# Band gaps for a set of crystals that contain aluminium

The table below lists the band gaps of 16 crystals that contain aluminium, calculated with r2SCAN in VASP. The structures used here are those obtained from a relaxation with LDA. The mean atomic mass listed in the table is not a calculated result. It follows directly from the chemical formula.

```
crystal,mean atomic mass (u),band gap (eV)
AlCo2Pb2 (P-3m1),111.85,0.00
AlInSbN (R3m),69.39,0.00
ScAlGaInO6 (R3),35.25,4.15
TaMnAlCo (F-43m),80.45,0.47
V3Al3N8 (P-6),24.70,0.00
Al2InBSb4 (Pm),83.33,0.21
YAl3N4 (I4/mmm),28.23,2.64
AlGaSbAs (P3m1),73.35,0.83
Al2Ga3As2P3 (R3m),50.59,1.56
AlSb (zinc blende),74.37,1.44
YScAl2N4 (I-4m2),30.48,1.43
TiTaAl4 (Amm2),56.12,0.00
LiAlPbP2 (Pmmm),60.61,0.00
NbAlPb2O6 (Pmm2),63.03,1.67
Al6NiRu (P-6m2),40.21,0.00
GaAlSb2 (Cm),85.06,0.69
```

A similar band gap does not imply a similar mean atomic mass: AlSb (1.44 eV) and YScAl2N4 (1.43 eV) have values of the mean atomic mass of 74.37 u and 30.48 u. Comparing the band gap with the mean atomic mass across the table reveals no clear pattern. The mean band gap is 1.81 eV among the 4 crystals that contain gallium and 0.66 eV among those that do not.